I ran 12 oxygen vacancies through UPET 0.3.1 at the PET-OMat-S level. The table gives their outward shift of the neighbours and maximum shift of a host atom.

```
crystal	crystal structure	defect	mean outward shift of neighbours (Å)	max. shift of a host atom (Å)
WMoO6	P4mm	O vacancy (next to 1 Mo and 1 W), cell of 31 atoms	-0.05	2.294
ZrTiGe2O8	C222	O vacancy (next to 2 Ge, 2 O and 1 Ti), cell of 35 atoms	0.07	0.799
NaCu7O4	C2/m	O vacancy (3-fold site), cell of 23 atoms	-0.19	0.647
SiGeSn2O8	Cmm2	O vacancy (site 2 of 4), cell of 23 atoms	0.24	0.635
Ba2TiPbO6	Fm-3m	O vacancy, cell of 29 atoms	-0.11	0.403
Al4Bi2O9	Pbam	O vacancy (site 3 of 4), cell of 29 atoms	-0.05	0.391
BaTiO3	Amm2	O vacancy (site 1 of 2), −2.4% biaxial strain in the (001) plane, cell of 29 atoms	0.19	0.385
W3MoO12	P4	O vacancy (site 4 of 6), cell of 31 atoms	0.35	0.352
Ge3SnO8	P2	O vacancy (site 3 of 4), cell of 23 atoms	-0.05	0.300
GeSn3O8	Immm	O vacancy (site 1 of 3), cell of 23 atoms	-0.03	0.190
LiAl10CuO16	P2/m	O vacancy (site 1 of 6), cell of 27 atoms	-0.04	0.146
GaInCdO4	R3m	O vacancy (next to 3 Ga), cell of 27 atoms	0.00	0.128
```

There is no clear trend between maximum shift of a host atom and outward shift of the neighbours in these crystals. The largest maximum shift of a host atom in the table belongs to the O vacancy in WMoO6 (2.294 Å). The smallest belongs to the O vacancy in GaInCdO4 (0.128 Å).